Computed mean nearest-neighbour distance and bulk modulus across crystals of space group C2/m

Below are 14 crystals of space group C2/m with their mean nearest-neighbour distance and bulk modulus. All values were calculated with MACE-MPA-0+D3(BJ) using MACE.

<table>
<tr><th>crystal</th><th>mean nearest-neighbour distance (Å)</th><th>bulk modulus (GPa)</th></tr>
<tr><td>K2LaAlTe4</td><td>3.061</td><td>30.7</td></tr>
<tr><td>As2Te3</td><td>2.757</td><td>26.2</td></tr>
<tr><td>NbSeSBr2</td><td>2.458</td><td>34.1</td></tr>
<tr><td>Ce3HfO8</td><td>2.261</td><td>197.4</td></tr>
<tr><td>Sc3GaIn2N6</td><td>2.205</td><td>196.9</td></tr>
<tr><td>Sr2TaBiO6</td><td>2.136</td><td>128.5</td></tr>
<tr><td>Mg5Zn2O7</td><td>2.105</td><td>164.5</td></tr>
<tr><td>LaMg2TaO6</td><td>2.014</td><td>127.2</td></tr>
<tr><td>Ba2Cu2O3</td><td>2.007</td><td>44.9</td></tr>
<tr><td>YTaO4</td><td>1.983</td><td>148.2</td></tr>
<tr><td>ZrTiZn2O6</td><td>1.952</td><td>134.2</td></tr>
<tr><td>TiZnO3</td><td>1.937</td><td>123.4</td></tr>
<tr><td>AlGaCu2O4</td><td>1.885</td><td>159.9</td></tr>
<tr><td>Sr4MgZnB4O12</td><td>1.669</td><td>108.0</td></tr>
</table>

The largest mean nearest-neighbour distance belongs to K2LaAlTe4 and the smallest mean nearest-neighbour distance to Sr4MgZnB4O12. Sorting by mean nearest-neighbour distance does not bring the bulk modulus into any clear order. LaMg2TaO6 (2.014 Å) and Ba2Cu2O3 (2.007 Å) differ little in mean nearest-neighbour distance. Their bulk modulus, however, is 127.2 GPa and 44.9 GPa respectively.